# A table of crystals of space group Imm2 that contain tin with their volume per atom and band gap

This table holds calculated volume per atom and band gap for 9 crystals of space group Imm2 that contain tin. The method was LAK, run in VASP. Mean atomic mass comes from the chemical formula alone. No calculation was needed for it.

```
crystal     mean atomic mass (u)  volume per atom (Å³)  band gap (eV)
SiGeSn2O8                  38.84                10.504          2.708
HfSiGeSnO8                 43.83                10.597          3.277
TiSnPb2O6                  67.70                13.401          3.127
Si2GeSnC2                  45.26                15.500          0.000
Si2Ge3Sn                   65.46                24.611          0.732
Si3Ge5Sn2                  68.48                25.162          0.623
Si2Sn                      58.29                25.384          0.764
Ge5Sn                      80.31                26.326          0.000
Ge3Sn3Pb4                 140.28                36.743          0.000
```

- Ge3Sn3Pb4 has the largest volume per atom in the table, at 36.743 Å³. SiGeSn2O8 has the smallest volume per atom, at 10.504 Å³.
- Crystals with a higher mean atomic mass tend to have a larger volume per atom as well. The rule is not strict.
- Compare TiSnPb2O6 and Si2Sn. TiSnPb2O6 has the higher mean atomic mass, 67.70 u against 58.29 u. But its volume per atom, 13.401 Å³, is smaller than the 25.384 Å³ of Si2Sn.
- A near match in mean atomic mass (67.70 u for TiSnPb2O6, 68.48 u for Si3Ge5Sn2) does not mean a near match in volume per atom. Here it is 13.401 Å³ against 25.162 Å³.